Here we look at 13 point defects in crystals that contain gallium. Their distance to the site's neighbours and maximum gap near the Fermi level were calculated with PBEsol, using GPAW 26.7.0, and are collected in the table.

```json
[
  {"crystal": "GaCuSe2", "crystal structure": "I-42d", "defect": "25% As, +1.2% biaxial strain in the (001) plane", "mean distance to neighbours (Å)": 2.39, "max. gap near the Fermi level (eV)": 0.227},
  {"crystal": "GaInS3", "crystal structure": "R32", "defect": "12.5% Ge", "mean distance to neighbours (Å)": 2.52, "max. gap near the Fermi level (eV)": 0.260},
  {"crystal": "Al2Ga3As5", "crystal structure": "R3m", "defect": "Ge-doped, cell of 30 atoms", "mean distance to neighbours (Å)": 2.50, "max. gap near the Fermi level (eV)": 0.338},
  {"crystal": "AlGa2As3", "crystal structure": "P3m1", "defect": "Si-doped, cell of 36 atoms", "mean distance to neighbours (Å)": 2.42, "max. gap near the Fermi level (eV)": 0.521},
  {"crystal": "Ga3AlAs4", "crystal structure": "P3m1", "defect": "Si-doped, cell of 32 atoms", "mean distance to neighbours (Å)": 2.40, "max. gap near the Fermi level (eV)": 0.534},
  {"crystal": "Ga3InP4", "crystal structure": "P-43m", "defect": "6.25% Si", "mean distance to neighbours (Å)": 2.42, "max. gap near the Fermi level (eV)": 0.953},
  {"crystal": "Ga2HgSe4", "crystal structure": "I-4", "defect": "Al-doped, cell of 35 atoms", "mean distance to neighbours (Å)": 2.42, "max. gap near the Fermi level (eV)": 0.977},
  {"crystal": "GaIn3Se3S", "crystal structure": "–", "defect": "8.33% Pb, sheet", "mean distance to neighbours (Å)": 2.82, "max. gap near the Fermi level (eV)": 1.087},
  {"crystal": "Ga3In3Se4S2", "crystal structure": "–", "defect": "25% Cl, sheet", "mean distance to neighbours (Å)": 2.63, "max. gap near the Fermi level (eV)": 1.462},
  {"crystal": "LiGaTe2", "crystal structure": "I-42d", "defect": "Cd-doped, cell of 40 atoms", "mean distance to neighbours (Å)": 2.78, "max. gap near the Fermi level (eV)": 1.710},
  {"crystal": "GaS", "crystal structure": "–", "defect": "Bi-doped, sheet, cell of 36 atoms", "mean distance to neighbours (Å)": 2.74, "max. gap near the Fermi level (eV)": 1.743},
  {"crystal": "LiGaSe2", "crystal structure": "Pna2_1", "defect": "I-doped, cell of 32 atoms", "mean distance to neighbours (Å)": 2.80, "max. gap near the Fermi level (eV)": 1.821},
  {"crystal": "GaSe", "crystal structure": "–", "defect": "5.56% Hg, sheet", "mean distance to neighbours (Å)": 2.61, "max. gap near the Fermi level (eV)": 2.032}
]
```

As a rule, the maximum gap near the Fermi level and the distance to the site's neighbours rise together here, although the rule need not hold for every pair. Check GaSe with 5.56% Hg and GaIn3Se3S with 8.33% Pb for yourself. GaSe with 5.56% Hg has the larger maximum gap near the Fermi level (2.032 eV, against 1.087 eV for GaIn3Se3S with 8.33% Pb), yet its distance to the site's neighbours (2.61 Å) is smaller than that of GaIn3Se3S with 8.33% Pb (2.82 Å). Of the crystals in the table, GaSe with 5.56% Hg has the largest maximum gap near the Fermi level, 2.032 eV, and GaCuSe2 with 25% As the smallest, 0.227 eV. The 3 crystals that contain aluminium have a mean maximum gap near the Fermi level of 0.464 eV. The others have a mean of 1.227 eV.